Here we collect maximum gap near the Fermi level and maximum atomic spin moment of 8 point defects in crystals that contain oxygen, each value calculated with optB88-vdW using SIESTA 5.4.2. The structures come from an earlier relaxation with PBE, a different method from the one used here.

```
crystal     crystal structure                               defect  max. gap near the Fermi level (eV)  max. spin moment of an atom (μB)
ScAlGa2O6                  R3           Mg-doped, cell of 40 atoms                                 3.7                             0.082
BPO4                      I-4           Sn-doped, cell of 30 atoms                                 4.3                             0.166
Al2O3                    R-3c           Pb-doped, cell of 40 atoms                                 3.0                             0.273
Sc2TaNbO8                  P2    Cu interstitial, cell of 25 atoms                                 1.5                             0.322
HfO2                   Pca2_1            P-doped, cell of 24 atoms                                 1.7                             0.527
Zr3HfO8                 P-4m2         Hf vacancy, cell of 47 atoms                                 3.3                             0.676
LiTaO3                    R3c  Li-on-Ta antisite, cell of 40 atoms                                 2.8                             0.863
Li2MgMn3O8               R-3m  Mg-on-Mn antisite, cell of 56 atoms                                 0.8                             2.731
```

The table shows the maximum atomic spin moment mostly running against the maximum gap near the Fermi level: larger maximum gap near the Fermi level, smaller maximum atomic spin moment. The Hf vacancy in Zr3HfO8 and the Cu interstitial in Sc2TaNbO8 do not fit the tendency. With the larger maximum gap near the Fermi level (3.3 eV against 1.5 eV), the Hf vacancy in Zr3HfO8 still has the larger maximum atomic spin moment (0.676 μB against 0.322 μB). The maximum atomic spin moment spans from 0.082 μB for Mg-doped ScAlGa2O6 to 2.731 μB for the Mg-on-Mn antisite in Li2MgMn3O8.